**Crystals that contain tellurium and their calculated density and volume per atom**

This table reports calculated density and volume per atom for 11 crystals that contain tellurium. The calculations used PBE in VASP. Mean atomic masses were determined from the formulas and are not computed results.

| crystal | structure | density (g/cm³) | volume per atom (Å³) | mean atomic mass (u) |
|---|---|---|---|---|
| Au2TeS3 | P6/mmm | 8.955 | 19.09 | 103 |
| PtTe2 | I4/mmm | 8.588 | 29.02 | 150 |
| NbTe | WC type | 8.404 | 21.79 | 110 |
| SmAgTe2 | R-3m | 7.038 | 30.28 | 128 |
| MoTe2 | P-3m1 | 6.568 | 29.59 | 117 |
| CdGeTe4Br2 | I-42m | 5.675 | 31.28 | 107 |
| BiTe | wurtzite | 5.562 | 50.24 | 168 |
| TiTe2 | Pmmm | 5.489 | 30.56 | 101 |
| Mg3CdTe4 | P-3m1 | 5.292 | 27.29 | 87 |
| MgZn3Te4 | P-4m2 | 4.935 | 30.74 | 91 |
| SiTe | P-1 | 3.118 | 41.45 | 78 |

A larger volume per atom generally goes with a lower density in this set. The tendency does not hold for SmAgTe2 relative to Mg3CdTe4: with 30.28 Å³ against 27.29 Å³, SmAgTe2 has the larger volume per atom, but its density of 7.038 g/cm³ is higher than that of Mg3CdTe4, 5.292 g/cm³. Although SmAgTe2 has the larger volume per atom, it is the denser of the two, because its atoms are heavier on average, 128 u against 87 u for Mg3CdTe4. As density is the mean atomic mass divided by the volume per atom, this accounts fully for the difference. The density of Au2TeS3, 8.955 g/cm³, is the highest density in the set. At the other end lies SiTe, with 3.118 g/cm³.

PBE usually gives volumes slightly larger than measured, and hence densities slightly too low.